**Worked example: volume per atom and band gap of crystals of space group P3m1 that contain selenium**

For this exercise we take 13 crystals of space group P3m1 that contain selenium and tabulate their volume per atom and band gap, values that were calculated with PBEsol using SIESTA 5.4.2. Unlike the other columns, the mean atomic mass needs no calculation of this kind, since it follows from the formula.

```
crystal	volume per atom (Å³)	mean atomic mass (u)	band gap (eV)
Mn2SeS	23.1	55	0.0
Cu2SeS	17.9	60	0.0
Cu6TeSeS4	18.6	60	0.0
FeCuSe2	21.1	69	0.0
Cd6TeSeS4	26.9	84	0.0
AgAsSe2	26.9	85	0.4
YAgSe2	27.0	89	0.8
AgSbSe2	29.7	97	0.4
MgCd2Hg3Se6	28.5	110	0.0
ZnHg2Se3	26.4	117	0.0
AgBiSe2	31.1	119	0.9
Hg2SeS	27.5	128	0.0
Hg4Se3S	28.4	134	0.0
```

The volume per atom ranges from 17.9 Å³ for Cu2SeS up to 31.1 Å³ for AgBiSe2. The volume per atom and the mean atomic mass tend to rise together: where the volume per atom is larger, the mean atomic mass is usually higher too. A case that runs against it is YAgSe2, whose volume per atom of 27.0 Å³ exceeds the 26.4 Å³ of ZnHg2Se3, while its mean atomic mass of 89 u is lower than the value for ZnHg2Se3, 117 u. The crystals YAgSe2 and Hg2SeS have nearly the same volume per atom, 27.0 Å³ and 27.5 Å³, yet their mean atomic mass differs clearly: 89 u against 128 u. It is usual for band gaps calculated with PBEsol to fall below the measured values.